The table lists the effective hole mass and formation energy of 11 crystals that contain oxygen, calculated with LAK in VASP.

```
crystal               hole mass (mₑ)  formation energy (eV/atom)
Ba2BiSbO6 (C2/m)               0.790                      -2.336
Sr2CdSi2O7 (P-42_1m)           2.598                      -2.993
HfTiPb2O6 (Amm2)               0.581                      -2.810
Pb2O3 (P2_1/c)                 2.491                      -1.268
V4WMoO16 (C2)                  1.927                      -2.407
Zr2SiGeO8 (Imm2)               1.802                      -2.926
HfTiPb2O6 (Imm2)               0.574                      -2.805
LaYH6O6 (P-6)                  1.113                      -2.161
HfTiPb2O6 (P4mm)               0.594                      -2.814
SnPbBi2Cl2O4 (Amm2)            2.068                      -1.543
Sr2BiSbO6 (C2/m)               1.065                      -2.328
```

- No crystal in the table exceeds the formation energy of Pb2O3, which is -1.268 eV/atom, and none falls below that of Sr2CdSi2O7, which is -2.993 eV/atom.
- Here the effective hole mass and the formation energy do not vary together in any recognizable way.
- Of the crystals in the table, 3 contain hafnium. Their mean formation energy is -2.810 eV/atom, against -2.245 eV/atom for the remaining crystals.